We calculated the maximum atomic spin moment, surface energy and work function of 8 films that contain fluorine with PBEsol as implemented in Quantum ESPRESSO 7.5, and the table that follows reports the values obtained.

| crystal | crystal structure | film | max. spin moment of an atom (μB) | surface energy (J/m²) | work function (eV) |
|---|---|---|---|---|---|
| Li2CrF6(100) | P4_2/mnm | 9.1 Å | 1.599 | 0.9 | 7.8 |
| FeF2(001) | rutile | 7.1 Å | 3.376 | 0.5 | 4.2 |
| VF2(001) | rutile | 8.1 Å | 2.212 | 1.1 | 2.5 |
| CoF2(001) | rutile | 8.0 Å | 2.518 | 0.8 | 4.8 |
| CrF2(010) | P2_1/c | 11.6 Å | 3.070 | 0.9 | 4.3 |
| MgFeF4(010) | Cmmm | 10.3 Å | 3.412 | 0.6 | 4.5 |
| AlFeF5(100) | Immm | 5.4 Å | 3.352 | 0.8 | 4.4 |
| MgCoF4(010) | Cmmm | 13.2 Å | 2.553 | 0.6 | 5.2 |

On the whole, the maximum atomic spin moment is smaller where the surface energy is higher, even if not every pair of crystals follows this pattern. Not all crystals follow the trend, as CrF2(010) and CoF2(001) show. The surface energy is higher for CrF2(010) (0.9 J/m² versus 0.8 J/m²), but the maximum atomic spin moment of CrF2(010), 3.070 μB, is larger than that of CoF2(001), 2.518 μB. If only the 3 crystals that contain iron are considered, the average maximum atomic spin moment is 3.380 μB, whereas the other crystals give an average of 2.390 μB.